# Crystals that contain carbon: calculated minimum direct gap and effective electron mass

We calculated the minimum direct gap and effective electron mass of 11 crystals that contain carbon with LDA, using CP2K, and the results are collected in the following table. The structures entering these calculations had been optimized with HSE06+D3.

```json
[
  {"crystal": "SnH9C3Cl (P2_1/m)", "minimum direct gap (eV)": 4.9, "electron mass (mₑ)": 0.7},
  {"crystal": "PbH9C3Cl (P2_1/m)", "minimum direct gap (eV)": 4.1, "electron mass (mₑ)": 0.8},
  {"crystal": "HgH6C2 (P2_1/c)", "minimum direct gap (eV)": 4.2, "electron mass (mₑ)": 1.4},
  {"crystal": "TeH27C17 (P-1)", "minimum direct gap (eV)": 2.1, "electron mass (mₑ)": 1.6},
  {"crystal": "HgH4C3NCl2 (P-1)", "minimum direct gap (eV)": 2.8, "electron mass (mₑ)": 2.0},
  {"crystal": "H4SeCN2 (Pmc2_1)", "minimum direct gap (eV)": 2.9, "electron mass (mₑ)": 2.0},
  {"crystal": "H2C9S2I2N2 (P-1)", "minimum direct gap (eV)": 1.5, "electron mass (mₑ)": 2.1},
  {"crystal": "H15C14SO (P-1)", "minimum direct gap (eV)": 0.9, "electron mass (mₑ)": 2.4},
  {"crystal": "H2C5S2N2 (P2_1/c)", "minimum direct gap (eV)": 1.8, "electron mass (mₑ)": 3.8},
  {"crystal": "PH2C8SF3 (P-1)", "minimum direct gap (eV)": 1.8, "electron mass (mₑ)": 3.8},
  {"crystal": "H27C17S (P-1)", "minimum direct gap (eV)": 2.6, "electron mass (mₑ)": 4.2}
]
```

In general, a larger minimum direct gap is accompanied by a smaller effective electron mass. Not all crystals follow this pattern. The minimum direct gap is larger for H27C17S (2.6 eV) than for H2C9S2I2N2 (1.5 eV), whereas the effective electron mass of H27C17S (4.2 mₑ) is larger than that of H2C9S2I2N2 (2.1 mₑ). The 5 crystals that contain sulfur have a mean minimum direct gap of 1.7 eV, compared with 3.5 eV for the remainder.